### Calculated density of states near the Fermi level and change in volume per atom of point defects in crystals that contain titanium

For 15 point defects in crystals that contain titanium, the density of states near the Fermi level and change in volume per atom listed here were calculated with r2SCAN, using VASP.

```
crystal,crystal structure,defect,DOS within 0.4 eV of the Fermi level (states/eV per atom),change in volume (%)
TiNbAlC,P-3m1,25% Zr,0.33,2.3
Ti3AlC,Pm-3m,14.3% Pb,0.70,0.9
Ti3NiS6,R-3,16.7% Pt,0.50,1.3
TiNbGe4,F222,25% Ta,0.35,0.0
HfTi5N6,C2/m,"Bi-doped, cell of 36 atoms",0.40,4.0
TiTa7Al2C6,P3m1,16.7% N,0.35,-0.4
TiPd3,P6_3/mmc,8.33% Au,0.62,1.2
Ti3In,P6_3/mmc,"Hf-doped, cell of 24 atoms",1.11,1.2
Ti3WSi4,Pmm2,"Sc-doped, cell of 32 atoms",0.52,1.3
TiNbC2,R-3m,"Zr-doped, cell of 28 atoms",0.30,2.0
TiPt3,P6_3/mmc,8.33% Au,0.55,0.9
Ti2NbN3,I4/mmm,"W-doped, cell of 30 atoms",0.43,-0.5
Zr4TiN5,R-3m,20% S,0.41,9.5
HfTi2N3,P-3m1,12.5% Mo,0.37,0.4
Ti8CN7,Cmmm,14.3% P,0.41,7.7
```

The density of states near the Fermi level ranges from 0.30 states/eV per atom for Zr-doped TiNbC2 to 1.11 states/eV per atom for Hf-doped Ti3In. Here the density of states near the Fermi level and the change in volume per atom appear to vary independently of each other. Splitting the table, the 4 crystals that contain niobium average 0.35 states/eV per atom in density of states near the Fermi level, and the rest 0.54 states/eV per atom.